# Calculated mean nearest-neighbour distance and transverse speed of sound for crystals of three elements

The table below lists the mean nearest-neighbour distance and transverse speed of sound of 6 crystals of three elements. All values were calculated with CHGNet 0.3.0 in the chgnet package.

| crystal | structure | mean nearest-neighbour distance (Å) | transverse speed of sound (km/s) |
|---|---|---|---|
| W3MoO12 | Cm | 1.8445 | 2.739 |
| Si3GeC4 | P-43m | 1.9095 | 3.548 |
| Fe3SbO7 | R3m | 1.9142 | 2.266 |
| HfGeO4 | I-4m2 | 1.9489 | 2.101 |
| MgRh2O4 | spinel | 2.0470 | 2.197 |
| Hf4CN3 | Pm-3m | 2.2816 | 2.209 |

In most cases, a crystal with a higher transverse speed of sound has a smaller mean nearest-neighbour distance. Hf4CN3 departs from this tendency: its transverse speed of sound is higher than that of HfGeO4 (2.209 km/s against 2.101 km/s), yet its mean nearest-neighbour distance is larger (2.2816 Å against 1.9489 Å). Hf4CN3 has the largest mean nearest-neighbour distance in the table (2.2816 Å), while the smallest mean nearest-neighbour distance belongs to W3MoO12 (1.8445 Å).